Band gap, formation energy and mean nearest-neighbour distance in a set of crystals of space group P1

Below are the band gap, formation energy and mean nearest-neighbour distance of 10 crystals of space group P1. We calculated them with LDA, using CP2K. The mean atomic mass is not a calculated result. It follows directly from the formula. LDA usually gives band gaps that are smaller than those measured. Not all of these crystals are known to be makeable. Some exist only on paper, and these calculations do not settle the matter.

\begin{tabular}{lrrrr}
\hline
crystal & band gap (eV) & mean atomic mass (u) & formation energy (eV/atom) & mean nearest-neighbour distance (Å) \\
\hline
Sc2Al6Ga3InP12 & 1.507 & 39.48 & -0.5570 & 2.36 \\
GaAg2BSeS3 & 1.371 & 58.93 & -0.4417 & 2.12 \\
AlGa3TeSeS2 & 1.264 & 63.36 & -0.5505 & 2.36 \\
Mo3Se2S4 & 0.715 & 63.78 & -0.9664 & 2.41 \\
Ge4Sn2TeSe5 & 0.234 & 87.53 & -0.2335 & 2.68 \\
Ga4In2SbAs3P2 & 0.215 & 76.42 & -0.2661 & 2.42 \\
Ga2In4As3P3 & 0.161 & 76.37 & -0.2497 & 2.44 \\
SiGe & 0.000 & 50.36 & 0.1569 & 2.37 \\
Si6GeSnC4 & 0.000 & 33.99 & 0.2606 & 1.98 \\
ZrSi3Ge5Pb & 0.000 & 74.58 & 0.1586 & 2.46 \\
\hline
\end{tabular}

Split the table in two. The 3 crystals that contain sulfur have a mean band gap of 1.117 eV. The others have a mean of 0.302 eV. Here band gap and formation energy mostly move in opposite directions. A larger band gap usually comes with a lower formation energy. Compare GaAg2BSeS3 and Mo3Se2S4. GaAg2BSeS3 has the larger band gap, 1.371 eV against 0.715 eV. But its formation energy, −0.4417 eV/atom, is higher than the −0.9664 eV/atom of Mo3Se2S4.